Here we summarize LDA calculations in VASP 6.6.1 of the band gap and effective electron mass for 9 crystals that contain tellurium. The structures used here come from an earlier relaxation with PBEsol. Only the mean atomic mass is not a calculated result. It is obtained from the chemical formula.

| crystal | structure | mean atomic mass (u) | band gap (eV) | electron mass (mₑ) |
|---|---|---|---|---|
| Zn3HgTe4 | Cm | 113 | 0.51 | 0.049 |
| Zn5CdTe5Se | P3m1 | 96 | 0.31 | 0.074 |
| Zn4Te3Se | P-43m | 90 | 0.94 | 0.078 |
| Mg2ZnHgTe4 | Cm | 103 | 0.82 | 0.090 |
| AlGaHgTe4 | I-4 | 115 | 1.04 | 0.111 |
| KNaLi2Te2 | Pccm | 55 | 2.19 | 0.224 |
| MoTe2O9 | Cmmm | 41 | 0.48 | 0.374 |
| Li8TeS3 | Pm-3m | 23 | 2.33 | 0.387 |
| ZnTeH4N2 | P2_1 | 28 | 2.11 | 0.405 |

On the whole, a higher mean atomic mass goes with a smaller effective electron mass, but not in every case. Compare AlGaHgTe4 and Zn5CdTe5Se. The mean atomic mass is higher for AlGaHgTe4 (115 u against 96 u), but the effective electron mass of AlGaHgTe4 is larger (0.111 mₑ against 0.074 mₑ), contrary to the trend. Averaged over the 3 crystals that contain mercury, the effective electron mass is 0.083 mₑ. For the rest of the table it is 0.257 mₑ.